**Volume per atom, formation energy and density across crystals of space group P-6m2 that contain phosphorus**

Below are PBE+D3 values of volume per atom, formation energy and density for 6 crystals of space group P-6m2 that contain phosphorus, obtained with CP2K.

```
crystal,volume per atom (Å³),formation energy (eV/atom),density (g/cm³)
Cu3BiP,19.883,0.32,7.19
Cu3SbP,18.882,0.24,6.04
Cu3AsP,17.265,0.22,5.70
Zn3AsP,19.985,-0.13,5.02
Ba2Ag2AsP,27.097,-0.79,6.09
Cs4SnPI3,59.009,-1.13,3.32
```

Extremes of formation energy: Cu3BiP at 0.32 eV/atom and Cs4SnPI3 at -1.13 eV/atom. A higher formation energy tends to go with a smaller volume per atom. Counter to this, the volume per atom of Cu3BiP (19.883 Å³) is larger than that of Cu3AsP (17.265 Å³), although Cu3BiP has the higher formation energy (0.32 eV/atom against 0.22 eV/atom). The 3 crystals that contain copper have a mean formation energy of 0.26 eV/atom, against -0.68 eV/atom for the rest.